### Calculated bulk modulus, transverse speed of sound and shear modulus of crystals that contain aluminium

Here we compare 10 crystals that contain aluminium in terms of their bulk modulus, transverse speed of sound and shear modulus. The values were computed with GFN1-xTB, using tblite 0.8.0.

```
crystal,bulk modulus (GPa),transverse speed of sound (km/s),shear modulus (GPa)
AlGa6Sb2As5 (Cm),56.7,2.30,26.62
AlIn4P5 (R3m),67.5,2.52,26.41
Al4GaAs5 (Cm),64.5,2.61,28.31
AlGaIn2P4 (Pm),71.9,2.83,31.37
Al4Ga3As3P4 (R3m),66.1,3.11,34.67
Al2InP3 (I-4m2),70.3,3.16,31.31
Al2Ga2AsP3 (Amm2),60.4,3.16,33.99
Al4SbP3 (Amm2),71.5,3.26,32.17
Al8AsP7 (P3m1),69.0,3.84,36.27
AlB3P4 (P-43m),124.0,5.37,76.68
```

The transverse speed of sound spans a range from 2.30 km/s for AlGa6Sb2As5 to 5.37 km/s for AlB3P4. Crystals with a higher shear modulus mostly show a higher transverse speed of sound too, even if a few do not follow this pattern. One exception is Al4Ga3As3P4: its shear modulus of 34.67 GPa is higher than that of Al4SbP3 (32.17 GPa), but its transverse speed of sound, 3.11 km/s, is lower than the 3.26 km/s of Al4SbP3. A useful split is between the 5 crystals that contain gallium and the others. The mean transverse speed of sound is 2.80 km/s for the former and 3.63 km/s for the latter.